## Crystals of space group P2/c that contain germanium: lattice parameter c, band gap and density

We calculated lattice parameter c, band gap and density for 9 crystals of space group P2/c that contain germanium. The method was PBEsol. The program was VASP 6.6.1. The results are listed below.

| crystal | c (Å) | band gap (eV) | density (g/cm³) |
|---|---|---|---|
| ZrGeO4 | 5.6518 | 3.4 | 5.12 |
| HfGeO4 | 5.6208 | 3.6 | 7.21 |
| Hf2SiGeO8 | 5.5797 | 4.8 | 7.30 |
| Ti2TaGe3 | 5.0975 | 0.0 | 8.42 |
| GeSnO4 | 5.0092 | 1.5 | 6.70 |
| Ti2SiGe3 | 4.9916 | 0.0 | 6.28 |
| NbGeO4 | 4.9449 | 0.0 | 6.09 |
| Ti2Si3Ge | 4.9144 | 0.0 | 4.92 |
| TiSiGe | 4.8378 | 0.0 | 5.62 |

Crystals with a larger lattice parameter c mostly have a larger band gap as well. ZrGeO4 and Hf2SiGeO8 run against this tendency. The lattice parameter c of ZrGeO4 is larger, at 5.6518 Å against 5.5797 Å. Yet its band gap is smaller, at 3.4 eV against 4.8 eV.

The lattice parameter c ranges from 4.8378 Å for TiSiGe to 5.6518 Å for ZrGeO4. The 5 crystals that contain oxygen have a mean lattice parameter c of 5.3613 Å. The others have a mean of 4.9603 Å.